# Density and mean nearest-neighbour distance for a set of crystals of space group Pmm2

Listed are 10 crystals of space group Pmm2 and their density and mean nearest-neighbour distance. The calculations used LDA and were carried out in GPAW. The mean atomic mass is taken from the formula of each crystal. It is not a result of the calculations.

```
crystal     density (g/cm³)  mean nearest-neighbour distance (Å)  mean atomic mass (u)
Si3GeC4                 3.9                                1.859                    26
SnPbSe2                 7.6                                2.955                   121
TaSiC2                  8.6                                1.800                    58
AlGaIn2Sb4              5.5                                2.672                   102
In4SbAs2P               5.7                                2.585                    95
Si7C                    2.6                                2.121                    26
ZrTiMo2Si4              6.1                                2.558                    55
GaTlAsP                 6.5                                2.452                    95
PbSnS2                  6.7                                2.817                    98
In4SbAs3                5.8                                2.628                   101
```

At one end of the mean nearest-neighbour distance column stands SnPbSe2 with 2.955 Å. At the other end stands TaSiC2 with 1.800 Å. Crystals with a higher mean atomic mass tend to have a larger mean nearest-neighbour distance as well. Compare TaSiC2 with Si7C. With 58 u against 26 u, TaSiC2 has the higher mean atomic mass. Its mean nearest-neighbour distance, however, is smaller, at 1.800 Å against 2.121 Å.